The following mean nearest-neighbour distance and work function values were obtained from VASP 6.6.1 calculations with PBE. The set comprised 12 films with (111) faces.

| crystal | crystal structure | film | mean nearest-neighbour distance (Å) | work function (eV) |
|---|---|---|---|---|
| K3In(111) | – | 12 Å, In at the surface | 3.92 | 2.3 |
| FeNi3(111) | – | 10 Å, Ni at the surface | 2.47 | 5.0 |
| AuBiSb(111) | – | 8 Å, Sb at the surface | 3.01 | 4.5 |
| Ir2P(111) | antifluorite | 16.1 Å | 2.40 | 5.0 |
| Fe3Ni(111) | Cu3Au type | 4.1 Å | 2.50 | 4.7 |
| Fe2Ni3Pt3(111) | – | 8 Å, Pt at the surface | 2.49 | 5.4 |
| In(111) | bcc | 7.7 Å | 3.17 | 3.8 |
| Au(111) | fcc | 7.1 Å | 2.94 | 5.2 |
| NiAg3(111) | Cu3Au type | 6.9 Å | 2.76 | 4.6 |
| Mg2In7(111) | – | 10 Å, Mg at the surface | 3.12 | 4.0 |
| NiCu2(111) | – | 13 Å, Cu at the surface | 2.35 | 5.0 |
| Al3Sb2(111) | – | 12 Å, Sb at the surface | 2.86 | 4.1 |

The mean nearest-neighbour distance ranged from 2.35 Å for NiCu2(111) to 3.92 Å for K3In(111). Crystals with a larger work function generally had a smaller mean nearest-neighbour distance. The trend did not hold for Fe2Ni3Pt3(111) compared with NiCu2(111). Although Fe2Ni3Pt3(111) had the larger work function (5.4 eV versus 5.0 eV), its mean nearest-neighbour distance (2.49 Å) was larger than that of NiCu2(111) (2.35 Å).